The effective hole masses in this table belong to 9 crystals of space group R-3m and result from calculations with r2SCAN in GPAW 26.7.0. The mean atomic mass is not a result of the calculations. It follows directly from the formula.

```
crystal	hole mass (mₑ)	mean atomic mass (u)
CsPt2Te3	0.799	151
CsPt2Se3	1.281	127
CsPt2S3	1.357	103
InTlS2	0.311	96
Rb4HgP2	2.053	86
Y4Hf3SnO14	1.121	56
GaInN2	0.602	53
HfGeO4	0.951	53
NaN3	2.195	16
```

The effective hole mass is largest for NaN3, at 2.195 mₑ, and smallest for InTlS2, at 0.311 mₑ. If you sort by effective hole mass, the mean atomic masses come out with no clear pattern. The series CsPt2S3 1.357 mₑ, CsPt2Se3 1.281 mₑ, CsPt2Te3 0.799 mₑ replaces one element by the next one down its group. The effective hole mass drops at each step.